# Computed lattice parameter c, minimum direct gap and mean nearest-neighbour distance for crystals of space group R-3c that contain oxygen

For this numerical experiment the lattice parameter c, minimum direct gap and mean nearest-neighbour distance of 6 crystals of space group R-3c that contain oxygen were calculated with r2SCAN, using the unnamed plane-wave code, and the results are collected in the following table. Unlike the other columns, the mean atomic mass was not calculated but derived from the formula of each crystal.

| crystal | c (Å) | minimum direct gap (eV) | mean atomic mass (u) | mean nearest-neighbour distance (Å) |
|---|---|---|---|---|
| AlBO3 | 13.75 | 6.960 | 17.2 | 1.4869 |
| GaBO3 | 14.20 | 5.036 | 25.7 | 1.4995 |
| InBO3 | 15.51 | 4.035 | 34.7 | 1.5354 |
| LiNbO3 | 13.69 | 3.090 | 29.6 | 1.9671 |
| Cs6Cl4O | 16.80 | 2.518 | 86.8 | 3.0974 |
| LaRhO3 | 13.00 | 1.009 | 58.0 | 2.1093 |

Of all the crystals listed, AlBO3 shows the largest minimum direct gap (6.960 eV) and LaRhO3 the smallest (1.009 eV). The minimum direct gap and the mean nearest-neighbour distance broadly move in opposite directions, so that crystals whose minimum direct gap is larger usually have a smaller mean nearest-neighbour distance. One pair that departs from this trend is Cs6Cl4O and LaRhO3. Although the minimum direct gap of Cs6Cl4O is larger (2.518 eV compared with 1.009 eV), its mean nearest-neighbour distance of 3.0974 Å is larger than the 2.1093 Å found for LaRhO3. The 3 crystals that contain boron have a mean minimum direct gap of 5.344 eV, while the remaining crystals average 2.206 eV.